The table below lists the maximum shift of a host atom and defect formation energy of 12 silicon interstitials, calculated with PET-MAD-S 1.6 in UPET 0.3.1.

\begin{tabular}{lrrrr}
\hline
crystal & crystal structure & defect & max. shift of a host atom (Å) & defect formation energy (eV) \\
\hline
LaRuSi & P4/nmm & Si interstitial, cell of 25 atoms & 0.555 & 1.3 \\
Hf2PtIrSi2 & Pmc2\_1 & Si interstitial, cell of 25 atoms & 0.419 & 4.5 \\
CaSi2 & R-3m & Si interstitial, cell of 25 atoms & 1.314 & 2.4 \\
Si3Ge5 & Pmm2 & Si interstitial, cell of 33 atoms & 0.081 & 3.9 \\
Ti2CoNiSi8 & Cmmm & Si interstitial, cell of 25 atoms & 0.068 & 0.4 \\
Si4Ge5Sn & I-4m2 & Si interstitial, cell of 31 atoms & 0.134 & 3.9 \\
SiGe5 & Imm2 & Si interstitial, −0.75\% biaxial strain in the (001) plane, cell of 55 atoms & 0.098 & 4.0 \\
TaSiC2 & P6\_3mc & Si interstitial, cell of 33 atoms & 0.293 & 4.1 \\
SiGeS4 & I-4 & Si interstitial, cell of 31 atoms & 1.823 & 2.5 \\
SiGe & Cm & Si interstitial, cell of 37 atoms & 0.165 & 4.0 \\
Hf6AlSiC4 & P-6m2 & Si interstitial, cell of 37 atoms & 0.478 & -0.4 \\
SiC & P6\_3mc & Si interstitial, cell of 33 atoms & 0.181 & 10.4 \\
\hline
\end{tabular}

Among the entries, the Si interstitial in SiGeS4 has the largest maximum shift of a host atom, at 1.823 Å, and the Si interstitial in Ti2CoNiSi8 has the smallest maximum shift of a host atom, at 0.068 Å. For the crystals considered here, the defect formation energy and the maximum shift of a host atom vary largely independently of each other.